### Crystals that contain tantalum and their calculated c-axis phonon-limited resistivity at 300 K and mean nearest-neighbour distance

The table gives the c-axis phonon-limited resistivity at 300 K and mean nearest-neighbour distance calculated for 11 crystals that contain tantalum. The calculations were performed with the unnamed plane-wave code at the r2SCAN level.

\begin{tabular}{lrr}
\hline
crystal & c-axis phonon-limited resistivity at 300 K (μΩ cm) & mean nearest-neighbour distance (Å) \\
\hline
TiTaAl2 (P4/mmm) & 16.0 & 2.821 \\
Ta2WMo3 (P4/mmm) & 4.9 & 2.758 \\
Ti2TaW5 (I4/mmm) & 12.7 & 2.753 \\
ZrTaV2Ge2 (P4mm) & 55.5 & 2.612 \\
Ta2Al3Ni (P6\_3/mmc) & 9.5 & 2.578 \\
TaSiP (P4/nmm) & 54.4 & 2.551 \\
TiTaAlC (P6\_3mc) & 17.3 & 2.311 \\
Ta3MoN4 (P-6m2) & 34.2 & 2.209 \\
Ta2W3C5 (P-6m2) & 155.7 & 2.206 \\
TaMoN2 (P-6) & 43.1 & 2.063 \\
TaMo2SiC4 (P3m1) & 310.6 & 1.989 \\
\hline
\end{tabular}

A tendency for the c-axis phonon-limited resistivity at 300 K to be lower in crystals whose mean nearest-neighbour distance is larger can be seen in the table. This tendency does not hold for ZrTaV2Ge2 and TiTaAlC. Although ZrTaV2Ge2 has the larger mean nearest-neighbour distance of the two (2.612 Å against 2.311 Å), its c-axis phonon-limited resistivity at 300 K, 55.5 μΩ cm, is higher than that of TiTaAlC, 17.3 μΩ cm. Among the crystals considered, TiTaAl2 has the largest mean nearest-neighbour distance, at 2.821 Å, while the smallest mean nearest-neighbour distance, 1.989 Å, is obtained for TaMo2SiC4.